Listed below are 9 crystals that contain titanium together with their shear modulus and density. Each value comes from a calculation with SevenNet-0 in SevenNet 0.13.0.

| crystal | structure | shear modulus (GPa) | density (g/cm³) |
|---|---|---|---|
| Ti6AlSn | P-6m2 | 16 | 5.16 |
| Ti3TaAl6Ni2 | P2/m | 31 | 5.57 |
| Ti2NbAl5Co4 | Pm | 42 | 5.63 |
| TiIn3O6 | R3 | 44 | 6.35 |
| LaTiSeO2 | P4/mmm | 45 | 5.97 |
| TiInO3 | R3c | 49 | 5.87 |
| HfTiTaNbB8 | Pmmm | 101 | 8.79 |
| Ti4WCN4 | Imm2 | 106 | 7.52 |
| Hf2TiC3 | Immm | 149 | 10.29 |

In most cases, a higher density goes together with a higher shear modulus. One exception: TiIn3O6 has a higher density than TiInO3 (6.35 g/cm³ against 5.87 g/cm³), while the shear modulus of TiIn3O6 is lower (44 GPa against 49 GPa).